The table lists the volume per atom, formation energy, band gap and Debye temperature of 13 crystals that contain oxygen, calculated with PBEsol in VASP 6.6.1.

| crystal | structure | volume per atom (Å³) | formation energy (eV/atom) | band gap (eV) | elastic Debye temperature (K) |
|---|---|---|---|---|---|
| Na4SeSO8 | F222 | 13.36 | −1.662 | 3.7 | 375 |
| BaZnC2O6 | R-3m | 12.12 | −1.904 | 3.0 | 364 |
| CdAl2O4 | spinel | 10.56 | −2.541 | 2.7 | 558 |
| Rb2NaAuO | P4/mmm | 27.96 | −0.679 | 0.6 | 176 |
| Li3In2CoO6 | C2/m | 9.98 | −1.695 | 1.3 | 485 |
| InNO3 | R3m | 16.16 | −0.566 | 2.2 | 151 |
| Ti2GeSnO8 | P-1 | 10.59 | −2.414 | 1.5 | 673 |
| Ba2SbPO6 | Fm-3m | 13.10 | −2.232 | 1.9 | 480 |
| W2MoO9 | Cmmm | 15.02 | −2.110 | 0.2 | 601 |
| WSi2O6 | C222 | 15.26 | −2.317 | 0.3 | 285 |
| Ba2WTeO8 | I-4 | 16.54 | −2.258 | 3.0 | 265 |
| Rb2Zr2O5 | P4/mmm | 16.46 | −2.779 | 1.9 | 377 |
| KLiTa2O6 | Fm-3m | 12.44 | −2.697 | 2.2 | 603 |

The extremes of the Debye temperature were 673 K for Ti2GeSnO8 and 151 K for InNO3. The data showed a general tendency for the volume per atom to be smaller where the Debye temperature was higher. One deviation concerned W2MoO9 and BaZnC2O6. Although W2MoO9 had the higher Debye temperature, with 601 K against 364 K, its volume per atom (15.02 Å³) was larger than that of BaZnC2O6 (12.12 Å³). Calculations of this kind did not establish whether all of these crystals can be made, and some exist only on paper.